Computed density of states near the Fermi level and work function in films with (10-10) faces

I ran vdW-DF-C09 calculations in SIESTA for 13 films with (10-10) faces, and the table gives the resulting density of states near the Fermi level and work function. All structures had been relaxed with PBEsol first, and the calculations here were done on those.

| crystal | crystal structure | film | DOS within 0.2 eV of the Fermi level (states/eV per atom) | work function (eV) |
|---|---|---|---|---|
| ZrN(10-10) | – | 8 Å, Zr at the surface | 0.36 | 2.7 |
| HfN(10-10) | NiAs type | 10.8 Å | 0.37 | 3.2 |
| Zr2HfN3(10-10) | P-3m1 | 11.1 Å | 0.38 | 3.4 |
| Zr2TaN3(10-10) | – | 8 Å, Ta at the surface | 0.33 | 3.4 |
| Zr2MoN3(10-10) | – | 8 Å, Mo at the surface | 0.61 | 3.6 |
| Ti2Ga(10-10) | P6_3/mmc | 15.5 Å | 1.39 | 3.7 |
| HfNb2CN2(10-10) | P-3m1 | 5.5 Å | 0.48 | 4.0 |
| TaN(10-10) | NiAs type | 10.0 Å | 0.39 | 4.1 |
| CuAu5Sn6(10-10) | P-3m1 | 3.7 Å | 0.57 | 4.3 |
| FeGe(10-10) | P6/mmm | 9.9 Å | 0.68 | 4.3 |
| RuRe(10-10) | R-3m | 5.5 Å | 1.18 | 4.5 |
| Co3Ni2Ir(10-10) | P-3m1 | 8.8 Å | 1.33 | 4.7 |
| NiCu(10-10) | R-3m | 5.7 Å | 1.35 | 4.9 |

In terms of work function, NiCu(10-10) was at the top with 4.9 eV and ZrN(10-10) at the bottom with 2.7 eV. Crystals with a higher density of states near the Fermi level mostly had a larger work function as well. This did not hold for Ti2Ga(10-10) compared with CuAu5Sn6(10-10). With a higher density of states near the Fermi level of 1.39 states/eV per atom against 0.57 states/eV per atom, Ti2Ga(10-10) still had a smaller work function, 3.7 eV against 4.3 eV. Another exception was Zr2MoN3(10-10). Its density of states near the Fermi level of 0.61 states/eV per atom was higher than the 0.39 states/eV per atom of TaN(10-10), but its work function, 3.6 eV, was smaller than the 4.1 eV of TaN(10-10). I split the table into the 7 crystals that contain nitrogen and the remainder. The mean work function was 3.5 eV for the first group and 4.4 eV for the second.